Listed below are 10 crystals of space group I-42d with their elastic constant C44, elastic constant C33 and density, calculated in SevenNet at the SevenNet-0 level.

| crystal | C44 (GPa) | C33 (GPa) | density (g/cm³) |
|---|---|---|---|
| MgGeAs2 | 16.66 | 57 | 4.013 |
| LiGaS2 | 29.96 | 60 | 2.857 |
| Sn3Bi | 1.32 | 67 | 7.760 |
| GaInAs2 | 24.87 | 67 | 5.220 |
| MgSiAs2 | 23.45 | 74 | 3.479 |
| MgSiP2 | 32.92 | 78 | 2.239 |
| CdSiP2 | 31.69 | 80 | 3.877 |
| ZnBeS2 | 50.93 | 108 | 3.359 |
| MgSiN2 | 146.34 | 189 | 3.088 |
| BeGeN2 | 167.36 | 302 | 4.864 |

The elastic constant C33 ranges from 57 GPa for MgGeAs2 to 302 GPa for BeGeN2. Ordering the crystals by elastic constant C33 shows that the elastic constant C44 is generally higher where the elastic constant C33 is higher.

Compared with LiGaS2, MgSiAs2 has a higher elastic constant C33 (74 GPa against 60 GPa) but an elastic constant C44 that is lower (23.45 GPa against 29.96 GPa). This pair runs against the tendency. Replacing one element by the next one down its group gives the series MgSiN2 189 GPa, MgSiP2 78 GPa, MgSiAs2 74 GPa. The elastic constant C33 decreases at each step.